Computed density and volume per atom of crystals that contain carbon

We calculate the density and volume per atom of 14 crystals that contain carbon with r2SCAN in GPAW 26.7.0 and collect the values in the table below. The mean atomic mass is not a result of the calculations but follows from the formula.

```
crystal              mean atomic mass (u)  density (g/cm³)  volume per atom (Å³)
TaNb2W3C5 (Cm)                      88.94           12.704                11.626
Sn2C (antifluorite)                 83.14            6.609                20.890
NbV3W2C3 (R3)                       72.16           10.056                11.916
VWC2 (Pmm2)                         64.70           10.877                 9.877
Ba2Na2CS (P-6m2)                    60.79            3.957                25.508
MoC (WC type)                       53.98            8.683                10.324
TiNbAlC (P-6m2)                     44.94            5.251                14.211
NbV2CN2 (Pm)                        39.14            6.304                10.309
ZrSiC2 (P3m1)                       35.83            4.462                13.334
KCdCO3F (P-6m2)                     32.93            3.956                13.823
Si5Ge2C3 (Cm)                       32.17            3.825                13.966
CuCSN (P6_3mc)                      30.41            2.965                17.027
SiP2C (P2/m)                        25.51            3.042                13.925
Si5C (P-3m1)                        25.41            2.350                17.951
```

In most pairs of crystals, the one with the higher density also has the higher mean atomic mass. NbV2CN2 breaks the pattern relative to Ba2Na2CS. Its density is higher (6.304 g/cm³ against 3.957 g/cm³), and still its mean atomic mass is lower (39.14 u against 60.79 u). Although the atoms of Ba2Na2CS are heavier, Ba2Na2CS is the less dense crystal because they take up more room: 25.508 Å³ per atom against 10.309 Å³ for NbV2CN2. Density is mean atomic mass divided by volume per atom, so the larger volume outweighs the extra mass. Si5C shows the lowest density, 2.350 g/cm³, and TaNb2W3C5 the highest, 12.704 g/cm³. Compare Ba2Na2CS and KCdCO3F: similar densities (3.957 g/cm³, 3.956 g/cm³), clearly different mean atomic masses (60.79 u, 32.93 u). Averaged over the 3 crystals that contain tungsten, the density is 11.212 g/cm³. The remaining crystals average 4.673 g/cm³.

We cannot tell from such calculations whether each of these crystals can be made, and some exist only on paper.